Table of mean nearest-neighbour distances for crystals of space group Cm that contain carbon

I used VASP 6.6.1 with PBE to calculate the mean nearest-neighbour distances of 9 crystals of space group Cm that contain carbon. The table collects the results. The mean atomic mass is listed for reference and follows from the formula alone.

```
crystal     mean atomic mass (u)  mean nearest-neighbour distance (Å)
Zr2Hf3C2N3                  78.4                                 2.28
Si2GeC                      35.2                                 2.05
GeSn6C5                     70.4                                 2.25
Si7Ge3C4                    33.0                                 2.01
Bi2CS                      115.5                                 2.51
Hf2Ta3CrC6                  85.3                                 2.20
TaNb5CN2                    76.2                                 2.17
Si2SnC5                     29.4                                 1.74
Sc3FeBC3                    29.7                                 1.88
```

I find that a larger mean nearest-neighbour distance usually goes with a higher mean atomic mass here. The tendency does not hold for Zr2Hf3C2N3 and Hf2Ta3CrC6. The mean nearest-neighbour distance of Zr2Hf3C2N3 is larger (2.28 Å against 2.20 Å), but its mean atomic mass (78.4 u) is lower than that of Hf2Ta3CrC6 (85.3 u). The mean nearest-neighbour distance of Bi2CS, 2.51 Å, is the largest in the table, and that of Si2SnC5, 1.74 Å, is the smallest.